The table below lists the maximum zone-centre phonon frequency without LO shift and Debye temperature of 15 crystals that contain cadmium, all calculated with MACE-MPA-0+D3(BJ) in MACE.

| crystal | max. phonon at Γ, no LO shift (cm⁻¹) | elastic Debye temperature (K) |
|---|---|---|
| MgZn3CdSe5 (R3m) | 316.6 | 226.3 |
| SrCd2O3 (Immm) | 508.5 | 329.9 |
| Cd4HgSe5 (P6_3mc) | 189.0 | 149.9 |
| CsCdP3O6 (R3) | 1024.3 | 254.1 |
| CdHg4Te5 (Imm2) | 142.4 | 133.2 |
| MgCd3Se2S2 (Cmm2) | 317.8 | 187.0 |
| Zn2CdTe3 (Cmc2_1) | 181.7 | 185.8 |
| Mg2ZnCd2S5 (Imm2) | 392.3 | 263.8 |
| CdHgSeS (P3m1) | 237.2 | 146.0 |
| MgZnCdO3 (Cmc2_1) | 574.8 | 334.5 |
| MgZnCdO3 (P3m1) | 587.5 | 337.2 |
| Mg2CdSeS2 (Cmc2_1) | 337.1 | 242.5 |
| Sc2Zn2CdO6 (R3m) | 636.6 | 377.9 |
| MgZn4CdO6 (Cm) | 573.1 | 364.9 |
| Mg3Zn2CdTe6 (P3m1) | 270.6 | 182.2 |

CsCdP3O6 stands out with the highest maximum zone-centre phonon frequency without LO shift in the table (1024.3 cm⁻¹), while the lowest maximum zone-centre phonon frequency without LO shift belongs to CdHg4Te5 (142.4 cm⁻¹). The maximum zone-centre phonon frequency without LO shift follows the Debye temperature fairly well here. In most pairs of crystals, the one with the higher Debye temperature also has the higher maximum zone-centre phonon frequency without LO shift.

One exception is worth pointing out: MgZn4CdO6 has a higher Debye temperature than CsCdP3O6 (364.9 K against 254.1 K), but its maximum zone-centre phonon frequency without LO shift is lower, 573.1 cm⁻¹ compared with 1024.3 cm⁻¹. Comparing Zn2CdTe3 with CdHgSeS gives another counterexample. The Debye temperature of Zn2CdTe3, at 185.8 K, is higher than the 146.0 K of CdHgSeS, whereas its maximum zone-centre phonon frequency without LO shift, at 181.7 cm⁻¹, is lower than the 237.2 cm⁻¹ found for CdHgSeS. The mean maximum zone-centre phonon frequency without LO shift is 650.8 cm⁻¹ for the 6 crystals that contain oxygen and 265.0 cm⁻¹ for all other crystals in the table.